We computed the density of states near the Fermi level, Fermi velocity and maximum atomic spin moment of 6 crystals of four elements with PBE in SIESTA. The values are listed below. We did not relax the structures again. They had already been relaxed with PBEsol.

| crystal | structure | DOS within 0.2 eV of the Fermi level (states/eV per atom) | mean Fermi velocity (×10⁵ m/s) | max. spin moment of an atom (μB) |
|---|---|---|---|---|
| CdFeTeSe | R3m | 1.2 | 1.2 | 3.4 |
| FeNiSbBr | P3m1 | 1.3 | 1.9 | 2.4 |
| TiVCN | P3m1 | 0.8 | 2.2 | 0.4 |
| AlCoNiRh | I-4m2 | 1.0 | 2.6 | 1.3 |
| MnCoNiPt | Pmm2 | 0.9 | 2.7 | 3.3 |
| FeCoNiPd | Pmmm | 0.7 | 3.6 | 2.9 |

Looking down the table, one sees that the density of states near the Fermi level mostly runs opposite to the Fermi velocity: crystals with a higher Fermi velocity usually have a lower density of states near the Fermi level. The trend does not hold for FeNiSbBr and CdFeTeSe. Although FeNiSbBr has the higher Fermi velocity of the two (1.9 ×10⁵ m/s against 1.2 ×10⁵ m/s), its density of states near the Fermi level is higher than that of CdFeTeSe (1.3 states/eV per atom against 1.2 states/eV per atom).

For the 3 crystals that contain cobalt, the mean Fermi velocity comes to 3.0 ×10⁵ m/s. The other crystals give a mean of 1.8 ×10⁵ m/s. The Fermi velocity is highest for FeCoNiPd (3.6 ×10⁵ m/s) and lowest for CdFeTeSe (1.2 ×10⁵ m/s).